For 15 crystals that contain lutetium, the minimum direct gap, density and volume per atom below were calculated with LDA in GPAW.

```json
[
  {"crystal": "LuYMgO4", "structure": "I4mm", "minimum direct gap (eV)": 3.249, "density (g/cm³)": 7.5, "volume per atom (Å³)": 11.2},
  {"crystal": "LuTlSe2", "structure": "R-3m", "minimum direct gap (eV)": 1.514, "density (g/cm³)": 8.7, "volume per atom (Å³)": 25.7},
  {"crystal": "LuBS3", "structure": "R-3c", "minimum direct gap (eV)": 2.217, "density (g/cm³)": 4.7, "volume per atom (Å³)": 19.8},
  {"crystal": "LaLuAl2O6", "structure": "I-42m", "minimum direct gap (eV)": 3.774, "density (g/cm³)": 7.6, "volume per atom (Å³)": 10.1},
  {"crystal": "LuNbO4", "structure": "P-4m2", "minimum direct gap (eV)": 2.003, "density (g/cm³)": 8.6, "volume per atom (Å³)": 10.7},
  {"crystal": "LuMgAlO4", "structure": "I4mm", "minimum direct gap (eV)": 2.082, "density (g/cm³)": 6.6, "volume per atom (Å³)": 10.4},
  {"crystal": "LuTaSi2O8", "structure": "I-4m2", "minimum direct gap (eV)": 3.740, "density (g/cm³)": 7.1, "volume per atom (Å³)": 10.6},
  {"crystal": "LuScAl2O6", "structure": "I-42m", "minimum direct gap (eV)": 2.973, "density (g/cm³)": 6.6, "volume per atom (Å³)": 9.3},
  {"crystal": "LuBi2BrO4", "structure": "P4/mmm", "minimum direct gap (eV)": 1.559, "density (g/cm³)": 9.5, "volume per atom (Å³)": 16.1},
  {"crystal": "LuTaO4", "structure": "I-4m2", "minimum direct gap (eV)": 2.887, "density (g/cm³)": 8.4, "volume per atom (Å³)": 13.8},
  {"crystal": "LuOF", "structure": "R-3m", "minimum direct gap (eV)": 5.152, "density (g/cm³)": 9.8, "volume per atom (Å³)": 11.8},
  {"crystal": "LuGaO3", "structure": "R3m", "minimum direct gap (eV)": 1.515, "density (g/cm³)": 8.0, "volume per atom (Å³)": 12.2},
  {"crystal": "Li2LuCl5", "structure": "I4/m", "minimum direct gap (eV)": 4.647, "density (g/cm³)": 3.6, "volume per atom (Å³)": 21.4},
  {"crystal": "RbLuSe2", "structure": "R-3m", "minimum direct gap (eV)": 2.454, "density (g/cm³)": 6.4, "volume per atom (Å³)": 27.3},
  {"crystal": "LuAlGa2S6", "structure": "R3", "minimum direct gap (eV)": 1.135, "density (g/cm³)": 4.8, "volume per atom (Å³)": 18.7}
]
```

The highest density belongs to LuOF, the lowest to Li2LuCl5. There is no evident relation between volume per atom and density in these data. For mass in u and volume per atom in Å³, density in g/cm³ is 1.6605 times the mean atomic mass divided by the volume per atom. The density averages 8.0 g/cm³ over the 10 crystals that contain oxygen and 5.6 g/cm³ over all others.